We calculated the bulk modulus, transverse speed of sound and Poisson's ratio of 13 crystals that contain selenium with Stillinger-Weber, using LAMMPS 22 Jul 2025, and the results are collected in the following table. Unlike the other columns, the mean atomic mass is determined by the formula alone and is not a result of the calculations.

```
crystal	bulk modulus (GPa)	mean atomic mass (u)	transverse speed of sound (km/s)	Poisson's ratio
Cd12TeSe2S9 (P31m)	58	80	2.684	0.238
Zn4Cd6TeSe3S6 (P1)	67	75	2.604	0.282
Zn5Te2Se2S (Cm)	82	77	2.536	0.320
Zn3Cd5Te2Se2S4 (Cm)	64	81	2.510	0.279
Cd6TeSe4S (Cm)	52	96	2.298	0.260
ZnCd8Hg3Se10S2 (P1)	56	101	2.165	0.276
Cd2Hg6SeS7 (Cm)	64	108	1.956	0.315
ZnCdHg4Se6 (Cm)	55	121	1.733	0.320
Hg5SeS4 (Cm)	65	121	1.714	0.341
Hg6TeSe3S2 (C2)	55	136	1.548	0.342
Hg3TeSeS (Imm2)	51	140	1.455	0.350
Hg4TeSe3 (P3m1)	48	146	1.431	0.343
Hg5Te4Se (I-4m2)	44	159	1.361	0.346
```

The bulk modulus ranges from 44 GPa for Hg5Te4Se to 82 GPa for Zn5Te2Se2S. Crystals with a higher bulk modulus tend to have a lower mean atomic mass. One departure from the trend involves Hg5SeS4 and Cd6TeSe4S: Hg5SeS4 has the higher bulk modulus of the two (65 GPa versus 52 GPa) but the higher mean atomic mass (121 u versus 96 u). Comparable values of the bulk modulus (52 GPa for Cd6TeSe4S, 51 GPa for Hg3TeSeS) are accompanied by distinctly different values of the mean atomic mass (96 u and 140 u). Those 10 crystals that contain sulfur show a mean bulk modulus of 61 GPa, whereas the others show 49 GPa.